The table below lists the density, formation energy, minimum direct gap and maximum zone-centre phonon frequency without LO shift of 9 crystals of space group I4/mmm, which I calculated with PBEsol in the unnamed plane-wave code.

```
crystal   density (g/cm³)  formation energy (eV/atom)  minimum direct gap (eV)  max. phonon at Γ, no LO shift (cm⁻¹)
Bi2SeO2             9.633                       -1.03                      1.4                                 431.5
SiPb2O4             9.430                       -1.72                      2.1                                 653.2
Ti2Pb3O7            8.755                       -2.13                      1.8                                 624.9
Pb3SeS2             7.949                       -0.55                      0.2                                 185.4
Cu5BrCl4            5.513                       -0.24                      1.4                                 223.4
Al3InN4             5.487                       -0.79                      3.2                                 712.4
Ba2ZnH6             4.891                       -0.43                      2.4                                1374.5
Sr3Al2O6            4.887                       -2.99                      2.3                                 719.5
Sr2ZnH6             4.058                       -0.42                      2.5                                1405.1
```

I find the highest maximum zone-centre phonon frequency without LO shift for Sr2ZnH6, at 1405.1 cm⁻¹, and the lowest for Pb3SeS2, at 185.4 cm⁻¹. Broadly, I see maximum zone-centre phonon frequency without LO shift and minimum direct gap rising and falling together here, in the sense that a higher maximum zone-centre phonon frequency without LO shift tends to come with a larger minimum direct gap. I would point to Ba2ZnH6 and Al3InN4 as a case that goes against this. Although Ba2ZnH6 has the higher maximum zone-centre phonon frequency without LO shift (1374.5 cm⁻¹, compared with 712.4 cm⁻¹), its minimum direct gap (2.4 eV) is smaller than that of Al3InN4 (3.2 eV).